Computed minimum direct gap, density and formation energy of selected crystals of space group Cm that contain nitrogen

Listed are 8 crystals of space group Cm that contain nitrogen together with their minimum direct gap, density and formation energy. The values were calculated in the unnamed code with PBEsol.

```
crystal     minimum direct gap (eV)  density (g/cm³)  formation energy (eV/atom)
Y2ScInN4                      1.296              6.2                     −1.3537
AlGa7N8                       2.137              5.8                     −0.6960
Y2ScGaN4                      1.248              5.8                     −1.3708
YSc4InN6                      0.967              5.4                     −1.6080
Y2ScAlN4                      1.101              5.2                     −1.5906
Al3Ga2InN6                    1.951              5.0                     −0.8866
ScGa2BN4                      2.175              5.0                     −0.7023
Y2ScBN4                       1.893              3.9                     −1.2774
```

For most pairs of crystals in the table, the one with the higher formation energy also has the larger minimum direct gap. The tendency does not hold for AlGa7N8 and ScGa2BN4. With a formation energy of −0.6960 eV/atom, AlGa7N8 exceeds ScGa2BN4 (−0.7023 eV/atom) in this respect, but its minimum direct gap of 2.137 eV is smaller than that of ScGa2BN4, which is 2.175 eV.